Calculated values of shear modulus, elastic constant C11, volume per atom and bulk modulus for crystals of three elements

Using PW91 in Quantum ESPRESSO, we calculate the shear modulus, elastic constant C11, volume per atom and bulk modulus for each of 6 crystals of three elements. The table shows the values. With PW91, volumes usually come out slightly too large and densities slightly too low.

```
crystal,shear modulus (GPa),C11 (GPa),volume per atom (Å³),bulk modulus (GPa)
YNiBi (half-Heusler),49,163.0,22.7,80.93
ScNiBi (half-Heusler),53,167.3,20.4,90.51
PbTiO3 (cubic perovskite),92,286.7,12.4,175.09
SrTiO3 (cubic perovskite),110,317.4,12.2,171.85
CaTiO3 (cubic perovskite),104,335.6,11.7,176.75
Ti4C3N (Pm-3m),195,533.0,10.0,260.62
```

The order by elastic constant C11 is the exact reverse of the order by volume per atom. The volume per atom ranges from 10.0 Å³ for Ti4C3N to 22.7 Å³ for YNiBi. The mean volume per atom comes to 12.1 Å³ for the 3 crystals that contain oxygen and to 17.7 Å³ for the others.